### Crystals of three elements: formation energy, longitudinal speed of sound and density

The following table reports calculated formation energy, longitudinal speed of sound and density for 9 crystals of three elements. The calculations were made with SevenNet-l3i5, and SevenNet was used throughout.

| crystal | structure | formation energy (eV/atom) | longitudinal speed of sound (km/s) | density (g/cm³) |
|---|---|---|---|---|
| SnPb4Se5 | I4/mmm | -0.5416 | 3.1 | 7.51 |
| BaCaH4 | Pmn2_1 | -0.4827 | 3.8 | 3.32 |
| CdNi2Si | P6_3/mmc | -0.2928 | 4.8 | 7.64 |
| Sr3Si2P4 | C2/c | -0.8939 | 5.0 | 3.24 |
| Co3Ni2Pd5 | P3m1 | 0.0726 | 5.1 | 10.24 |
| In5BN6 | Cm | 0.0422 | 5.7 | 6.64 |
| Ce2SnO6 | P-3m1 | -2.7307 | 6.1 | 7.07 |
| Co6Si5Ge | Pmm2 | -0.4180 | 6.1 | 6.90 |
| Zr2HfN3 | C2/m | -1.7516 | 6.7 | 9.23 |

At the upper end of the range in longitudinal speed of sound stands Zr2HfN3, with 6.7 km/s. At the lower end stands SnPb4Se5, with 3.1 km/s. The values of the longitudinal speed of sound and those of the formation energy vary independently of one another, as far as this table shows.